Crystals with the wurtzite structure: calculated volume per atom and band gap

The table below lists the volume per atom and band gap of 9 crystals with the wurtzite structure, calculated at the PBEsol level with the unnamed code. Unlike the other columns, the mean atomic mass was obtained from the formula rather than from the calculations. Band gaps calculated with PBEsol are usually smaller than measured ones.

```
crystal,volume per atom (Å³),band gap (eV),mean atomic mass (u)
BN,5.9,5.0,12
BeS,14.2,3.4,21
AgI,33.5,1.2,117
BAs,13.5,1.0,43
BP,11.5,0.8,21
CdTe,34.2,0.7,120
MnS,20.0,0.5,43
InN,15.5,0.0,64
MgI,33.9,0.0,76
```

- The volume per atom is largest for CdTe (34.2 Å³) and smallest for BN (5.9 Å³).
- Across the table, the mean atomic mass generally follows the volume per atom: where the volume per atom is larger, the mean atomic mass is usually higher too.
- This trend does not hold for every pair, however. Of BeS and BAs, BeS has the larger volume per atom (14.2 Å³ against 13.5 Å³), yet its mean atomic mass (21 u) is lower than that of BAs (43 u).
- A similar volume per atom, 34.2 Å³ for CdTe and 33.9 Å³ for MgI, does not imply a similar mean atomic mass: the values are 120 u and 76 u.